### Young's modulus, volume per atom and longitudinal speed of sound for a set of crystals of three elements

Calculations with PET-OMat-S in UPET gave the Young's modulus, volume per atom and longitudinal speed of sound of the 10 crystals of three elements in this table. The mean atomic mass needs no calculation of the crystal. The formula gives it.

| crystal | structure | Young's modulus (GPa) | volume per atom (Å³) | mean atomic mass (u) | longitudinal speed of sound (km/s) |
|---|---|---|---|---|---|
| TaVC2 | R-3m | 449 | 10.188 | 64.0 | 7.1 |
| ZrW2Mo | P2/m | 195 | 17.182 | 138.7 | 4.8 |
| GdNiSi | P4/nmm | 116 | 18.093 | 81.3 | 4.4 |
| SrCaS2 | P4/mmm | 85 | 25.711 | 48.0 | 5.6 |
| AlCo2Pt | Pmmm | 192 | 12.773 | 85.0 | 4.9 |
| Ag12Sn3Sb | Pmm2 | 46 | 19.553 | 110.8 | 3.2 |
| NiPt3Si4 | Pm | 171 | 14.542 | 94.5 | 4.9 |
| VMoC | P3m1 | 298 | 11.770 | 53.0 | 7.2 |
| GaInPt | half-Heusler | 59 | 20.579 | 126.5 | 3.3 |
| Nb2Ru3N5 | R-3m | 186 | 10.218 | 55.9 | 6.4 |

TaVC2 has the highest Young's modulus in the table, 449 GPa. Ag12Sn3Sb has the lowest Young's modulus, 46 GPa. Where the Young's modulus is higher, the volume per atom tends to be smaller. ZrW2Mo breaks this tendency: its Young's modulus is higher than that of Nb2Ru3N5 (195 GPa against 186 GPa), yet its volume per atom is larger (17.182 Å³ against 10.218 Å³).